## A look at minimum direct gap and mean nearest-neighbour distance in crystals of three elements

None of the values below were measured. The minimum direct gap and mean nearest-neighbour distance of these 14 crystals of three elements were calculated with PBEsol in GPAW. Of all the numbers in the table, only the mean atomic mass is fixed by the formula instead of calculated.

| crystal | minimum direct gap (eV) | mean nearest-neighbour distance (Å) | mean atomic mass (u) |
|---|---|---|---|
| Cs2SnF6 (Fm-3m) | 5.8 | 2.26 | 55 |
| CsCaBr3 (cubic perovskite) | 4.6 | 3.06 | 83 |
| KIF2 (R-3m) | 2.7 | 2.22 | 51 |
| Rb2PtH4 (I4/mmm) | 2.6 | 2.02 | 53 |
| Mg3Se2S (P3m1) | 2.6 | 2.51 | 44 |
| LiGaSe2 (Ibam) | 2.1 | 2.51 | 59 |
| Sc4InN5 (I4/m) | 1.4 | 2.19 | 36 |
| NbCu3Te4 (P-43m) | 1.4 | 2.58 | 99 |
| Ti2CO2 (I-4m2) | 0.8 | 1.88 | 28 |
| ZrPb2O6 (P-3m1) | 0.7 | 2.23 | 67 |
| GaBAs2 (P-4m2) | 0.6 | 2.21 | 58 |
| K4ZnBi2 (C222_1) | 0.5 | 3.14 | 91 |
| LiAlTe2 (R3m) | 0.3 | 2.58 | 72 |
| Ge2SnTe3 (Cm) | 0.3 | 2.87 | 108 |

Where the mean nearest-neighbour distance is larger, the mean atomic mass is mostly higher too. Mg3Se2S and GaBAs2 go against this tendency. Mg3Se2S has the larger mean nearest-neighbour distance (2.51 Å against 2.21 Å), yet its mean atomic mass is lower than that of GaBAs2: 44 u compared with 58 u. The comparison of CsCaBr3 with NbCu3Te4 runs against the trend as well. Although CsCaBr3 has the larger mean nearest-neighbour distance (3.06 Å versus 2.58 Å), the mean atomic mass of CsCaBr3, at 83 u, is lower than the 99 u found for NbCu3Te4. Looking at mean nearest-neighbour distance alone, K4ZnBi2 leads with 3.14 Å, and Ti2CO2 trails with 1.88 Å.